Here we give the lattice parameter a and bulk modulus of 9 crystals with the zinc-blende structure. The values come from PET-OMat-S calculations in UPET 0.3.1.

```
crystal   a (Å)  bulk modulus (GPa)
TiN      4.6013                 198
GeC      4.6031                 163
BeS      4.8773                  93
BeSe     5.1795                  74
SiGe     5.6002                  72
ZnSe     5.7397                  56
SiSn     6.0720                  52
GaSb     6.2156                  46
SiPb     6.2994                  40
```

The order by lattice parameter a is the exact reverse of the order by bulk modulus. The bulk modulus ranges from 40 GPa for SiPb to 198 GPa for TiN.